## Table of basal-plane Drude plasma energy, basal-plane phonon-limited resistivity at 300 K, shear modulus and product of resistivity and mean free path for crystals of space group P-6m2 that contain nitrogen

For 9 crystals of space group P-6m2 that contain nitrogen, the table gives the basal-plane Drude plasma energy, basal-plane phonon-limited resistivity at 300 K, shear modulus and product of resistivity and mean free path, all calculated in the unnamed plane-wave code at the r2SCAN level.

| crystal | basal-plane Drude plasma energy (eV) | basal-plane phonon-limited resistivity at 300 K (μΩ cm) | shear modulus (GPa) | resistivity × mean free path (×10⁻¹⁶ Ω m²) |
|---|---|---|---|---|
| VWN2 | 5.3 | 17.9 | 239.2 | 7.90 |
| TaNb2CN2 | 4.7 | 14.5 | 201.8 | 14.41 |
| Ta2NbCN2 | 4.7 | 17.2 | 216.8 | 14.82 |
| Nb2VCN2 | 4.4 | 13.5 | 191.2 | 14.91 |
| ZrTaN2 | 3.6 | 39.8 | 174.5 | 13.05 |
| TiTaN2 | 3.4 | 49.3 | 178.4 | 11.38 |
| ZrHfN2 | 3.4 | 37.6 | 158.6 | 14.06 |
| TiNb2N3 | 3.2 | 43.4 | 197.8 | 21.10 |
| ZrMoN2 | 3.0 | 64.2 | 143.7 | 19.61 |

The shear modulus ranges from 143.7 GPa for ZrMoN2 up to 239.2 GPa for VWN2. The shear modulus and the basal-plane Drude plasma energy mostly move together, so a higher shear modulus usually means a higher basal-plane Drude plasma energy. Not every pair fits. The shear modulus of TiNb2N3 is higher than that of ZrTaN2 (197.8 GPa against 174.5 GPa), and still the basal-plane Drude plasma energy of TiNb2N3 is lower (3.2 eV against 3.6 eV). The 3 crystals that contain zirconium have a mean shear modulus of 158.9 GPa, the others one of 204.2 GPa.